## Films that contain nitrogen and their calculated electron affinity, ionisation energy and band gap

This table gives the electron affinity, ionisation energy and band gap of 9 films that contain nitrogen as calculated with revTPSS in VASP. Before these calculations, the crystal structures had been relaxed with r2SCAN.

```
crystal           crystal structure    film  electron affinity (eV)  ionisation energy (eV)  band gap (eV)
ScAl2InN4(11-20)               P3m1   8.3 Å                     3.1                   4.685           1.54
NaNO2(110)                     Imm2   9.1 Å                     3.0                   5.739           2.78
Sc3AlInN5(010)                 Imm2   9.0 Å                     2.9                   3.893           0.97
AlN(10-10)                 wurtzite  10.8 Å                     2.8                   5.612           2.81
KNO3(11-20)                     R3m  11.0 Å                     2.7                   6.077           3.33
YScInN3(110)                   I4mm   9.4 Å                     2.7                   3.615           0.94
NaTaN2(11-20)                  R-3m   9.3 Å                     2.1                   3.766           1.62
LiSi2N3(110)                 Cmc2_1  13.8 Å                     1.6                   5.446           3.87
CsCSN(100)                     Pnma   7.9 Å                     1.1                   5.490           4.42
```

Crystals with a larger band gap tend to have a higher ionisation energy as well. The band gap of LiSi2N3(110) is larger than that of NaNO2(110), 3.87 eV compared with 2.78 eV, and still its ionisation energy is lower: 5.446 eV for LiSi2N3(110), 5.739 eV for NaNO2(110).